# Calculated band gap and electron affinity for films that contain gallium

In this experiment 9 films that contain gallium were calculated with rSCAN in GPAW, and their band gap and electron affinity are set out below. The structures used here come from an earlier relaxation carried out with PBEsol.

| crystal | crystal structure | film | band gap (eV) | electron affinity (eV) |
|---|---|---|---|---|
| GaInS3(010) | Cc | 10.0 Å | 0.79 | 5.04 |
| GaInTeS(100) | Pmn2_1 | 8.2 Å | 0.63 | 5.00 |
| LiGaS2(10-10) | P-3m1 | 18.3 Å | 1.70 | 4.97 |
| GaP(110) | zinc blende | 15.4 Å | 1.36 | 4.28 |
| GaAs(10-10) | wurtzite | 10.4 Å | 1.31 | 3.91 |
| Ga2O3(0001) | R-3c | 9.0 Å | 3.58 | 3.83 |
| AlGa3SbAs3(010) | Cm | 4.1 Å | 1.78 | 3.71 |
| Sc2GaInO6(10-10) | P-3m1 | 8.7 Å | 2.52 | 3.69 |
| AlGaO3(100) | C2/m | 17.5 Å | 3.90 | 3.36 |

- Sorting the table by band gap shows the electron affinity decreasing for the most part.
- A departure from this is found for LiGaS2(10-10) and GaAs(10-10). Although the band gap of LiGaS2(10-10) is larger (1.70 eV versus 1.31 eV), its electron affinity is larger (4.97 eV versus 3.91 eV).
- For the 3 crystals that contain oxygen, the mean band gap comes to 3.33 eV. The remaining crystals average 1.26 eV.